The table lists the work function and mean nearest-neighbour distance of 7 sheets that contain tungsten, calculated with PBE in the unnamed code.

```
crystal	work function (eV)	mean nearest-neighbour distance (Å)
Ta4WS10	5.853	2.46
TaWMo2Se8	5.349	2.56
TaNbW2S8	5.921	2.43
NbWTe4	4.934	2.76
NbWS4	5.926	2.43
Ti2WSe5S	5.670	2.51
TaWS4	5.873	2.44
```

The data show a tendency for the mean nearest-neighbour distance to be smaller in crystals whose work function is larger.